### Change in volume per atom and density of states near the Fermi level of zinc-doped crystals

The change in volume per atom and density of states near the Fermi level shown below were computed for 9 zinc-doped crystals using PBEsol in the unnamed code.

<table>
<tr><th>crystal</th><th>crystal structure</th><th>defect</th><th>change in volume (%)</th><th>DOS within 0.4 eV of the Fermi level (states/eV per atom)</th></tr>
<tr><td>FeNi</td><td>R-3m</td><td>Zn-doped, cell of 32 atoms</td><td>0.7</td><td>1.072</td></tr>
<tr><td>V3Cu2</td><td>I4/mmm</td><td>Zn-doped, cell of 25 atoms</td><td>0.6</td><td>0.753</td></tr>
<tr><td>Fe</td><td>bcc</td><td>Zn-doped, cell of 32 atoms</td><td>0.5</td><td>0.936</td></tr>
<tr><td>MnNi</td><td>CsCl type</td><td>Zn-doped, cell of 32 atoms</td><td>0.5</td><td>0.784</td></tr>
<tr><td>Pd2Pt2SiGe</td><td>Cm</td><td>Zn-doped, cell of 36 atoms</td><td>0.2</td><td>0.362</td></tr>
<tr><td>ZrPtSi2</td><td>Pmn2_1</td><td>Zn-doped, cell of 32 atoms</td><td>0.0</td><td>0.348</td></tr>
<tr><td>TaC</td><td>rock salt</td><td>Zn-doped, cell of 54 atoms</td><td>-0.1</td><td>0.290</td></tr>
<tr><td>ScAl</td><td>R-3m</td><td>Zn-doped, +4.5% biaxial strain in the (111) plane, cell of 32 atoms</td><td>-0.1</td><td>0.593</td></tr>
<tr><td>Ag</td><td>P6_3/mmc</td><td>Zn-doped, cell of 36 atoms</td><td>-0.4</td><td>0.261</td></tr>
</table>

At one end of the range stands Zn-doped FeNi, with a density of states near the Fermi level of 1.072 states/eV per atom, and at the other Zn-doped Ag, with 0.261 states/eV per atom. On the whole, the density of states near the Fermi level is higher where the change in volume per atom is larger, although the trend is not strict. Not every pair follows this pattern. Although Zn-doped V3Cu2 has a larger change in volume per atom than Zn-doped Fe, 0.6 % versus 0.5 %, its density of states near the Fermi level of 0.753 states/eV per atom is lower than that of Zn-doped Fe, which is 0.936 states/eV per atom.